### Computed degree of spin polarisation near the Fermi level and Fermi velocity: elemental crystals

VASP calculations with r2SCAN give the degree of spin polarisation near the Fermi level and Fermi velocity listed here for 8 elemental crystals. Atomic positions and cells were first relaxed with PBEsol.

```
crystal	degree of spin polarisation (%)	mean Fermi velocity (×10⁵ m/s)
Co (fcc)	63.0	5.337
Co (bcc)	72.3	4.946
Fe (bcc)	55.8	4.405
Fe (fcc)	69.0	4.083
Co (P6_3/mmc)	63.8	4.081
Ni (bcc)	71.8	3.879
Ni (fcc)	77.5	3.451
Ni (P6/mmm)	79.4	2.021
```

The Fermi velocity is highest for Co (fcc), at 5.337 ×10⁵ m/s, and lowest for Ni (P6/mmm), at 2.021 ×10⁵ m/s. A lower degree of spin polarisation near the Fermi level is mostly found in crystals whose Fermi velocity is higher. Compare Co (bcc) and Co (P6_3/mmc): the Fermi velocity is higher for Co (bcc) (4.946 ×10⁵ m/s, against 4.081 ×10⁵ m/s), but the degree of spin polarisation near the Fermi level is higher (72.3 %, against 63.8 %). 3 crystals here contain nickel. Their Fermi velocity averages 3.117 ×10⁵ m/s, against 4.570 ×10⁵ m/s for the others.